## Band gaps for crystals of space group Pm

The table holds calculated band gaps. It covers 16 crystals of space group Pm. The method is PBE, and the program is SIESTA. The input structures had been relaxed with LDA. The mean atomic mass follows directly from the formula of each crystal.

<table>
<tr><th>crystal</th><th>mean atomic mass (u)</th><th>band gap (eV)</th></tr>
<tr><td>Zn5CdHg2Se8</td><td>92.0</td><td>0.67</td></tr>
<tr><td>Si5PbN8</td><td>32.8</td><td>1.84</td></tr>
<tr><td>HfSi4GeN8</td><td>34.0</td><td>2.90</td></tr>
<tr><td>Si2GeN4</td><td>26.4</td><td>3.99</td></tr>
<tr><td>ZrSi5N8</td><td>24.6</td><td>2.64</td></tr>
<tr><td>NiPt7Si6Ge2</td><td>108.6</td><td>0.00</td></tr>
<tr><td>Si5GeN8</td><td>23.2</td><td>4.11</td></tr>
<tr><td>TiSi8SnC10</td><td>25.6</td><td>1.32</td></tr>
<tr><td>Na2H2SeO</td><td>23.8</td><td>2.42</td></tr>
<tr><td>Zn5CdHg2Te8</td><td>116.3</td><td>0.83</td></tr>
<tr><td>Zn5Hg3S8</td><td>74.1</td><td>1.12</td></tr>
<tr><td>CoNiPd2Ge4</td><td>77.6</td><td>0.00</td></tr>
<tr><td>Ta3NbO10</td><td>56.8</td><td>2.80</td></tr>
<tr><td>Zn5CdHg2S8</td><td>68.6</td><td>1.35</td></tr>
<tr><td>Zr3Hf3C2N2</td><td>86.1</td><td>0.00</td></tr>
<tr><td>HfSi5N8</td><td>30.8</td><td>2.96</td></tr>
</table>

In Zn5CdHg2S8 1.35 eV, Zn5CdHg2Se8 0.67 eV, Zn5CdHg2Te8 0.83 eV, one element goes down its group of the periodic table. The band gap rises and falls along the series. Where the mean atomic mass is higher, the band gap is usually smaller. Compare Ta3NbO10 with TiSi8SnC10. The mean atomic mass of Ta3NbO10, 56.8 u, is higher than the 25.6 u of TiSi8SnC10. The band gap of Ta3NbO10, 2.80 eV, is larger than the 1.32 eV of TiSi8SnC10. This goes against the tendency. HfSi5N8 and Na2H2SeO likewise break the pattern. The mean atomic mass is higher for HfSi5N8 (30.8 u) than for Na2H2SeO (23.8 u). The band gap of HfSi5N8 (2.96 eV) is still larger than that of Na2H2SeO (2.42 eV). For the 7 crystals that contain nitrogen, the band gap averages 2.63 eV. For all others it averages 1.17 eV.

With PBE, calculated band gaps typically fall short of measured ones. These calculations do not show whether each crystal can be made. Some of them exist only on paper.